## Band gap, density, formation energy and mean nearest-neighbour distance in crystals that contain scandium

For 10 crystals that contain scandium, the band gap, density, formation energy and mean nearest-neighbour distance given below were calculated with r2SCAN using the unnamed code.

| crystal | structure | band gap (eV) | density (g/cm³) | formation energy (eV/atom) | mean nearest-neighbour distance (Å) |
|---|---|---|---|---|---|
| La2ScAlO6 | P4/mmm | 3.432 | 6.13 | −3.618 | 2.0750 |
| ScCrO3 | R3c | 2.674 | 4.58 | −3.120 | 1.9919 |
| ScAuO2 | P6_3/mmc | 2.240 | 8.24 | −2.439 | 2.0626 |
| Sc4AlInN6 | Pm | 1.279 | 5.05 | −1.605 | 2.1951 |
| Sc3GaN4 | Fmmm | 0.936 | 4.94 | −1.641 | 2.1923 |
| Sc2AlGa3 | R-3m | 0.000 | 5.21 | −0.580 | 2.7663 |
| Y5ScAs3Te3 | Cm | 0.000 | 5.76 | −1.728 | 2.8800 |
| ScOs2 | P6_3/mmc | 0.000 | 14.26 | −0.438 | 2.6915 |
| K2LaScNb4O12 | I4/mmm | 0.000 | 5.33 | −2.841 | 2.1560 |
| Sc2O | I4_1/amd | 0.000 | 3.78 | −2.168 | 2.1916 |

The highest formation energy, −0.438 eV/atom, belongs to ScOs2, the lowest, −3.618 eV/atom, to La2ScAlO6. In most cases the mean nearest-neighbour distance is larger where the formation energy is higher. Although the formation energy of Sc4AlInN6 is higher than that of Y5ScAs3Te3 (−1.605 eV/atom against −1.728 eV/atom), its mean nearest-neighbour distance is smaller (2.1951 Å against 2.8800 Å).

Some of these crystals exist only on paper, and calculations of this kind cannot show whether all of them can be made.